The table lists effective hole mass, density, mean nearest-neighbour distance and effective electron mass for 19 crystals that contain zinc, calculated with vdW-DF-cx in SIESTA 5.4.2.

\begin{tabular}{lrrrrr}
\hline
crystal & structure & hole mass (mₑ) & density (g/cm³) & mean nearest-neighbour distance (Å) & electron mass (mₑ) \\
\hline
Zn4Te3Se & P-43m & 0.189 & 5.421 & 2.569 & 0.082 \\
Zn3Cd3Te2Se2S2 & Pm & 0.295 & 5.266 & 2.487 & 0.088 \\
Zn6Se5S & P3m1 & 0.299 & 4.965 & 2.443 & 0.110 \\
MgZn3Se4 & P3m1 & 0.314 & 4.565 & 2.493 & 0.113 \\
Mg2Zn3Te4Se & R3m & 0.304 & 4.765 & 2.630 & 0.131 \\
MgZnSe2 & P3m1 & 0.366 & 4.080 & 2.510 & 0.136 \\
ZnO & P4\_2/mnm & 0.447 & 5.352 & 1.954 & 0.168 \\
Mg2Zn5O7 & R3m & 0.806 & 4.804 & 1.981 & 0.205 \\
Mg2Zn3CdO6 & Cm & 0.732 & 4.897 & 2.002 & 0.205 \\
Zn4Si2GeSnN8 & P1 & 0.628 & 5.620 & 1.867 & 0.225 \\
MgZn2O3 & Imm2 & 0.669 & 4.652 & 1.984 & 0.227 \\
ZnSiN2 & P3m1 & 0.611 & 4.757 & 1.790 & 0.230 \\
Ca2Zn5O7 & R3m & 0.957 & 4.612 & 2.001 & 0.234 \\
CaZnTe2 & R-3m & 0.365 & 5.384 & 2.977 & 0.239 \\
Mg5Zn2O7 & Immm & 1.610 & 4.452 & 2.126 & 0.299 \\
ZnGeO2 & Cmc2\_1 & 0.604 & 6.049 & 1.946 & 0.337 \\
Li2ZnSnS4 & I-4 & 0.555 & 3.144 & 2.377 & 0.372 \\
ZnSnSeS & R3m & 0.552 & 4.393 & 2.516 & 0.503 \\
TiZnCl2O2 & Pmm2 & 2.270 & 3.557 & 2.096 & 1.046 \\
\hline
\end{tabular}

The largest value of effective electron mass is found for TiZnCl2O2, the smallest for Zn4Te3Se. The two values are 1.046 mₑ and 0.082 mₑ. On the whole, effective electron mass follows effective hole mass. Entries with a larger effective hole mass mostly show a larger effective electron mass. Mg2Zn5O7 and ZnSnSeS deviate from this tendency. Mg2Zn5O7 has the larger effective hole mass of the two (0.806 mₑ against 0.552 mₑ), yet its effective electron mass is smaller than that of ZnSnSeS (0.205 mₑ against 0.503 mₑ). It cannot be concluded from these calculations that all of these crystals can be made. Some exist only on paper.